Computed change in volume per atom, distance to the site's neighbours and density of states near the Fermi level for point defects in crystals that contain tungsten

All values of change in volume per atom, distance to the site's neighbours and density of states near the Fermi level in the table refer to 8 point defects in crystals that contain tungsten and were computed with the unnamed code at the r2SCAN level.

| crystal | crystal structure | defect | change in volume (%) | mean distance to neighbours (Å) | DOS within 0.4 eV of the Fermi level (states/eV per atom) |
|---|---|---|---|---|---|
| RuWO5 | Amm2 | 5% N, +0.75% biaxial strain in the (100) plane | -0.146 | 1.822 | 0.2 |
| WSiGe | Cm | As-doped, cell of 36 atoms | 0.679 | 2.703 | 0.2 |
| W | bcc | 12.5% La | 6.855 | 2.806 | 0.6 |
| W2Mo3Si3 | Ibam | Bi-doped, cell of 32 atoms | 3.189 | 2.716 | 0.6 |
| TaWMo | I4mm | 20% Nb | 0.728 | 2.971 | 0.5 |
| Ti3WC2 | Ima2 | N-doped, cell of 24 atoms | -0.776 | 2.095 | 0.6 |
| W3MoSi4Ge4 | I4mm | 25% In | 5.458 | 2.777 | 0.2 |
| ReW6 | C2/m | 8.33% V | -1.181 | 2.706 | 0.6 |

A larger change in volume per atom is mostly found in crystals whose distance to the site's neighbours is also larger. For TaWMo with 20% Nb and W3MoSi4Ge4 with 25% In the tendency does not hold. With 2.971 Å, the distance to the site's neighbours of TaWMo with 20% Nb is larger than the 2.777 Å of W3MoSi4Ge4 with 25% In, yet its change in volume per atom, 0.728 %, is smaller than 5.458 %. An additional exception appears for ReW6 with 8.33% V and RuWO5 with 5% N, where the larger distance to the site's neighbours belongs to ReW6 with 8.33% V (2.706 Å, as opposed to 1.822 Å) even though the change in volume per atom of ReW6 with 8.33% V is smaller (-1.181 % compared with -0.146 %). Of all entries, W with 12.5% La shows the largest change in volume per atom, 6.855 %, and ReW6 with 8.33% V the smallest, -1.181 %.